### Crystals of two elements: densities of states near the Fermi level

Using Quantum ESPRESSO with vdW-DF3-opt1, the densities of states near the Fermi level were calculated for 11 crystals of two elements, and the results are collected below. The crystal structures had been relaxed beforehand with r2SCAN. The mean atomic mass requires no calculation beyond the formula and is given for reference.

| crystal | structure | DOS within 0.2 eV of the Fermi level (states/eV per atom) | mean atomic mass (u) |
|---|---|---|---|
| Pd4Mo | R-3m | 1.22 | 104 |
| Nb2Ni | I4/mcm | 1.21 | 82 |
| MoAs | Pnma | 0.60 | 85 |
| W3Mo5 | Im-3m | 0.57 | 129 |
| TiMo8 | I4/mmm | 0.55 | 91 |
| V3Mo5 | Im-3m | 0.55 | 79 |
| Ta3Mo5 | Im-3m | 0.51 | 128 |
| AuSn4 | Ccce | 0.45 | 134 |
| TaGe2 | P6_222 | 0.36 | 109 |
| Si7C | R3 | 0.12 | 26 |
| Si7Ge | R3 | 0.10 | 34 |

Within this set, the mean atomic mass shows no consistent dependence on the density of states near the Fermi level.